Calculated density, volume per atom and formation energy of crystals that contain cobalt

This report covers 14 crystals that contain cobalt. Their density, volume per atom and formation energy were obtained from PBE calculations carried out in Quantum ESPRESSO 7.5 and are given in the following table.

```
crystal                density (g/cm³)  volume per atom (Å³)  formation energy (eV/atom)
Co4S5F3 (Imm2)                    4.45                14.084                      −0.648
CoNi4Si10 (R-3m)                  4.80                13.255                      −0.377
CoSi2 (fluorite)                  4.97                12.815                      −0.448
CoRu3Si8 (R-3m)                   5.59                14.516                      −0.311
Sr2MnCoO6 (P4/mmm)                5.66                11.290                      −1.971
CoO (rock salt)                   6.49                 9.587                      −0.497
CoMoSi (half-Heusler)             7.12                14.215                      −0.187
AlCoAg (I4mm)                     7.67                13.992                      −0.079
Mn2Fe4CoNi (Pmmm)                 8.05                11.625                       0.043
Fe3Co2Ni (Cmmm)                   8.28                11.508                      −0.021
TiCoPt2Si4 (Pm)                   8.64                14.632                      −0.537
HfCo2Si2 (I4/mmm)                 8.76                13.360                      −0.756
Co2Cu (I4/mmm)                    8.92                11.252                       0.120
Co3Mo (P-6m2)                     9.29                12.194                       0.185
```

The values of volume per atom are bounded by those of TiCoPt2Si4 and CoO, at 14.632 Å³ and 9.587 Å³ respectively. The data do not show any evident connection between the formation energy and the volume per atom. Averaged over the 6 crystals that contain silicon, the volume per atom is 13.799 Å³. For the remaining crystals the mean is 11.941 Å³.